Calculated values of the minimum optical phonon frequency, Fermi velocity and density of states near the Fermi level follow for 7 crystals that contain oxygen. The method is rev-vdW-DF2, and the program is VASP 6.6.1. The mean atomic mass comes from the formula alone, not from the calculations.

| crystal | structure | min. optical phonon at Γ (cm⁻¹) | mean Fermi velocity (×10⁵ m/s) | DOS within 0.2 eV of the Fermi level (states/eV per atom) | mean atomic mass (u) |
|---|---|---|---|---|---|
| TaO2 | CdI2 type | 325.02 | 3.2 | 0.70 | 71 |
| CuO2 | R-3m | 258.26 | 2.2 | 0.93 | 32 |
| IrSO | P3m1 | 291.58 | 2.1 | 0.97 | 80 |
| NiO | P4/nmm | 170.05 | 2.0 | 0.83 | 37 |
| MgCuO2 | P4mm | -218.93 | 6.4 | 0.18 | 30 |
| CoO2 | CdI2 type | 459.37 | 1.6 | 0.89 | 30 |
| CdCuO2 | P4/mmm | -185.70 | 6.1 | 0.19 | 52 |

The highest minimum optical phonon frequency belongs to CoO2 (459.37 cm⁻¹), the lowest minimum optical phonon frequency to MgCuO2 (-218.93 cm⁻¹). In most cases, a crystal whose minimum optical phonon frequency is higher has a lower Fermi velocity. Compare TaO2 with NiO: the minimum optical phonon frequency is 325.02 cm⁻¹ and 170.05 cm⁻¹, so TaO2 has the higher minimum optical phonon frequency. The Fermi velocity of TaO2 (3.2 ×10⁵ m/s) is nevertheless higher than that of NiO (2.0 ×10⁵ m/s). Of the crystals in the table, 3 contain copper. Their mean minimum optical phonon frequency is -48.79 cm⁻¹, against 311.50 cm⁻¹ for the remaining ones. Imaginary phonon frequencies are listed in the table as negative numbers. Where one occurs, the structure is unstable in the given form.